The table lists the electron affinity and minimum direct gap of 10 films that contain sulfur, calculated with LDA in GPAW 26.7.0. The calculations start from structures that had already been relaxed with PBEsol.

```
crystal        crystal structure                    film  electron affinity (eV)  minimum direct gap (eV)
ZnGa2S4(101)                   –   9 Å, S at the surface                    4.49                    1.967
Pb2SeS(110)                 P2/m                   7.4 Å                    4.36                    0.791
Zn2SeS(11-20)               P3m1                   7.8 Å                    3.91                    2.300
CdZnS2(11-20)                R3m                   3.9 Å                    3.83                    2.460
SrSnS3(010)                 Pnma                   3.9 Å                    4.28                    2.429
HfSO(001)                  P2_13                  11.3 Å                    3.44                    1.997
TeS2(10-11)                    –  10 Å, S at the surface                    5.25                    0.486
ZnS(11-20)              wurtzite                  11.3 Å                    3.90                    2.425
ZnBeTeS(010)                  Cm                   3.9 Å                    2.85                    3.377
Hg2SeS(110)               Pmc2_1                   3.7 Å                    4.50                    0.969
```

As a rule, a larger minimum direct gap goes with a smaller electron affinity, though the pattern is not strict. One counterexample is SrSnS3(010), whose minimum direct gap of 2.429 eV is larger than that of HfSO(001) (1.997 eV), although its electron affinity, 4.28 eV, is larger than the 3.44 eV of HfSO(001).